The following table holds calculated distance to the site's neighbours and change in volume per atom for 12 point defects in crystals that contain selenium. We run all calculations with PBEsol in VASP 6.6.1.

```
crystal,crystal structure,defect,mean distance to neighbours (Å),change in volume (%)
Sn4Se3S5,Cm,12.5% Bi,2.7676,1.641
Mg2Zn2SeS3,P3m1,"Sb-doped, +1.6% biaxial strain in the (0001) plane, cell of 32 atoms",2.5724,1.311
Cs2SiSe4,C2/m,"Al-doped, cell of 28 atoms",2.3925,-0.901
InAgSe2,I-42d,"Sn-doped, cell of 32 atoms",2.6910,0.720
CuBiSeO,P4/nmm,"Br-doped, cell of 32 atoms",3.1065,3.281
Pb4Se3S,P4/mmm,"Cl-doped, cell of 32 atoms",3.1251,0.271
SnSeS,Imma,"Cr-doped, cell of 24 atoms",2.4211,-2.713
MnSe2O6,P2_1/c,25% Sb,1.9737,-0.478
Cd4TeSe3,Pmm2,25% Al,2.4975,-2.866
Mg7SeS6,Imm2,16.7% Sb,2.8666,4.925
NaScSe2O6,Pnma,"Hf-doped, cell of 40 atoms",2.0762,-0.701
Se,Pbam,6.25% I,3.0583,5.741
```

In most cases, a larger change in volume per atom goes together with a larger distance to the site's neighbours. The tendency does not hold for MnSe2O6 with 25% Sb and Cd4TeSe3 with 25% Al. With -0.478 % against -2.866 %, MnSe2O6 with 25% Sb has the larger change in volume per atom, yet its distance to the site's neighbours (1.9737 Å) is smaller than that of Cd4TeSe3 with 25% Al (2.4975 Å). At the top of the range for distance to the site's neighbours stands Cl-doped Pb4Se3S with 3.1251 Å. At the bottom stands MnSe2O6 with 25% Sb with 1.9737 Å.